Listed below are 16 crystals of space group P1 that contain nitrogen together with their band gap, mean nearest-neighbour distance, effective hole mass and formation energy, as calculated with PBEsol using VASP. Band gaps calculated with PBEsol are usually smaller than measured ones.

```
crystal        band gap (eV)  mean nearest-neighbour distance (Å)  hole mass (mₑ)  formation energy (eV/atom)
Li2SeC2SN2             4.066                                 1.50           1.404                       -0.28
Al3GaB2N6              4.415                                 1.70           0.654                       -1.18
ZrSi2GeN4O2            3.321                                 1.73           1.536                       -1.49
Zn6AlGa2BN8            0.838                                 1.80           1.065                       -0.28
ZrHf2Si3N8             2.606                                 1.81           1.536                       -1.28
Mg3ZnSi4N8             3.701                                 1.82           1.206                       -1.22
Mg4Si3GeN8             3.684                                 1.83           1.553                       -1.17
Mg3CdSi2Ge2N8          2.447                                 1.86           1.161                       -0.85
Cd4Si3GeN8             1.515                                 1.88           1.053                       -0.54
Mg4Hf2SiGeN8           2.698                                 1.92           2.551                       -1.15
Zn5CdW2N8              2.206                                 1.94           1.384                       -0.28
YScAl2N4               0.931                                 2.07           0.469                       -1.49
YSc2AlN4               0.468                                 2.12           0.402                       -1.71
Ga6As3PN2              0.914                                 2.12           0.449                       -0.32
YSc2GaN4               0.647                                 2.13           0.404                       -1.47
YSc2InN4               0.698                                 2.25           0.380                       -1.43
```

With 2.25 Å, the mean nearest-neighbour distance of YSc2InN4 is the largest in the table. That of Li2SeC2SN2, 1.50 Å, is the smallest. The mean nearest-neighbour distance and the band gap tend to move in opposite directions: where the mean nearest-neighbour distance is larger, the band gap is mostly smaller. The trend does not hold for Mg4Hf2SiGeN8 and Zn6AlGa2BN8. Although the mean nearest-neighbour distance of Mg4Hf2SiGeN8 is larger, at 1.92 Å compared with 1.80 Å, its band gap is larger: 2.698 eV against 0.838 eV.